I calculated the distance to the site's neighbours and change in volume per atom of 8 point defects in crystals that contain nitrogen with PET-MAD-S 1.6+D3(BJ), using UPET, and collected the results in the table below.

| crystal | crystal structure | defect | mean distance to neighbours (Å) | change in volume (%) |
|---|---|---|---|---|
| Y2Sc3N5 | Immm | 10% C | 2.33 | 1.3 |
| Sc3AlN4 | R-3m | Pb-doped, cell of 32 atoms | 2.29 | 2.1 |
| Ge3N4 | P6_3/m | 12.5% S | 2.26 | 9.0 |
| GaAlN2 | P3m1 | In-doped, cell of 32 atoms | 2.09 | 2.7 |
| Al2InN3 | Cmc2_1 | Zn-doped, cell of 24 atoms | 2.01 | 1.4 |
| ScAlN2 | R-3m | Si-doped, cell of 28 atoms | 1.99 | −0.8 |
| Al3Ga4P3N4 | Cm | 12.5% C | 1.96 | 0.5 |
| In6As5N | P31m | Al-doped, cell of 36 atoms | 1.90 | −1.5 |

The distance to the site's neighbours is largest for Y2Sc3N5 with 10% C, at 2.33 Å, and smallest for Al-doped In6As5N, at 1.90 Å. As a rule, the change in volume per atom is larger where the distance to the site's neighbours is larger, though not in every case. Y2Sc3N5 with 10% C has a larger distance to the site's neighbours than In-doped GaAlN2 (2.33 Å against 2.09 Å), yet its change in volume per atom is smaller (1.3 % against 2.7 %). The mean distance to the site's neighbours comes to 2.20 Å over the 3 crystals that contain scandium, and to 2.04 Å over all others.